## Maximum gap near the Fermi level, change in volume per atom and distance to the site's neighbours of point defects in crystals that contain carbon, calculated values

I computed the maximum gap near the Fermi level, change in volume per atom and distance to the site's neighbours for 13 point defects in crystals that contain carbon with PBEsol, using the unnamed code, and collect the results in the following table.

```
crystal   crystal structure                                                              defect  max. gap near the Fermi level (eV)  change in volume (%)  mean distance to neighbours (Å)
CdCN2                  R-3m                                                            12.5% Ga                                1.63                  -2.7                           2.1417
BC2N                 P222_1  P-doped, −0.8% biaxial strain in the (010) plane, cell of 32 atoms                                1.29                   2.2                           1.7509
HfSiC2               P6_3mc                  6.25% As, +0.8% biaxial strain in the (0001) plane                                0.81                   2.6                           2.4437
K2PtC2                P-3m1                                           N-doped, cell of 30 atoms                                0.68                   0.2                           1.2170
AgCSN                  C2/c                                          Se-doped, cell of 32 atoms                                2.17                   1.3                           1.8050
Si2CO6                   C2                                                            12.5% Sb                                3.71                   5.3                           1.9960
K2CO3                  C2/c                                                             12.5% B                                3.83                   0.6                           1.3668
CuCSN                   R3m                                                              25% Cd                                1.15                  13.2                           2.2672
RbCOF3               P2_1/c                                          Cs-doped, cell of 48 atoms                                6.30                   1.9                           3.2748
SrB2C2               I4/mcm                                          Ge-doped, cell of 40 atoms                                0.31                   3.1                           1.8219
Sc4C3                 I-43d                                          Ag-doped, cell of 28 atoms                                0.28                  -0.6                           2.2471
Al4SeC2S                I-4                                          Cl-doped, cell of 64 atoms                                1.34                  -0.3                           2.5644
SiC                  P6_3mc                                                            3.12% In                                1.16                   1.5                           2.1151
```

I find the largest maximum gap near the Fermi level for Cs-doped RbCOF3 (6.30 eV) and the smallest for Ag-doped Sc4C3 (0.28 eV). Sorting the crystals by maximum gap near the Fermi level does not bring their distance to the site's neighbours into any recognisable order. The mean maximum gap near the Fermi level is 4.61 eV among the 3 crystals that contain oxygen and 1.08 eV among the others.